**Calculated band gap, electron affinity and ionisation energy of films with (110) faces**

Please find below the band gap, electron affinity and ionisation energy of 7 films with (110) faces, which I calculated with PBE+D2 in Quantum ESPRESSO 7.5. The structures were not relaxed in these calculations but had been relaxed with PBE before.

| crystal | crystal structure | film | band gap (eV) | electron affinity (eV) | ionisation energy (eV) |
|---|---|---|---|---|---|
| ZrSiO4(110) | F-43m | 11.7 Å | 1.0 | 4.5 | 5.53 |
| In3As2P(110) | – | 13 Å, P at the surface | 0.5 | 4.5 | 4.98 |
| InAs(110) | – | 13 Å, As at the surface | 0.5 | 4.4 | 4.86 |
| In3SbAs2(110) | – | 13 Å, Sb at the surface | 0.3 | 4.3 | 4.52 |
| In2SbAs(110) | – | 9 Å, As at the surface | 0.6 | 4.2 | 4.72 |
| SiSn(110) | zinc blende | 10.7 Å, H-capped | 0.9 | 3.6 | 4.56 |
| Si2N2O(110) | Cmc2_1 | 18.9 Å | 3.7 | 3.0 | 6.70 |

The band gap and the ionisation energy tend to rise together: crystals with a larger band gap mostly show a higher ionisation energy. This does not hold for SiSn(110) and In3As2P(110). The band gap of SiSn(110) is larger, at 0.9 eV against 0.5 eV, but its ionisation energy is lower, at 4.56 eV against 4.98 eV.